Here are 18 crystals that contain silicon with their mean nearest-neighbour distance and longitudinal speed of sound, calculated with r2SCAN using the unnamed code. Only the mean atomic mass is not a result of the calculations, since it follows from the formula.

```
crystal        structure  mean atomic mass (u)  mean nearest-neighbour distance (Å)  longitudinal speed of sound (km/s)
ZrPtSi      half-Heusler                104.80                                 2.64                                5.31
Si7Ge4C               Cm                 41.59                                 2.24                                7.11
Ir4SiGe3              R3                126.86                                 2.52                                4.63
RuSi               P2_13                 64.58                                 2.38                                6.73
Hf2SiC            P4/mmm                 99.27                                 2.50                                5.38
Si2SnC              P31m                 46.72                                 2.02                                6.95
SiGe4               R-3m                 63.72                                 2.42                                5.70
TaSi2             P6_222                 79.04                                 2.57                                6.67
SiGe2Sn            P-4m2                 73.01                                 2.49                                5.15
Si3Ge4Sn           P-43m                 61.69                                 2.45                                5.75
TaSi2             P6_422                 79.04                                 2.57                                6.67
CoNi2IrSi8          R-3m                 49.43                                 2.32                                6.68
ZrHfSi4              P-1                 63.68                                 2.56                                6.42
LiIr2Si          Heusler                104.87                                 2.50                                5.52
Cu4SiGeTe6            Cm                 93.37                                 2.55                                3.94
Hf3TaSiGe           Aem2                136.19                                 2.70                                5.01
NbSiC2              P3m1                 36.25                                 1.97                                8.18
Ca6AuSiN2          Fm-3m                 49.35                                 2.60                                5.52
```

NbSiC2 has the highest longitudinal speed of sound in the table, at 8.18 km/s, and Cu4SiGeTe6 the lowest, at 3.94 km/s. Broadly speaking, a crystal with a higher mean atomic mass has a lower longitudinal speed of sound, but the pattern is not strict. Against this, RuSi has a higher mean atomic mass than Ca6AuSiN2 (64.58 u against 49.35 u), while its longitudinal speed of sound is higher: 6.73 km/s against 5.52 km/s. On average, the longitudinal speed of sound is 6.91 km/s for the 4 crystals that contain carbon and 5.69 km/s for the others.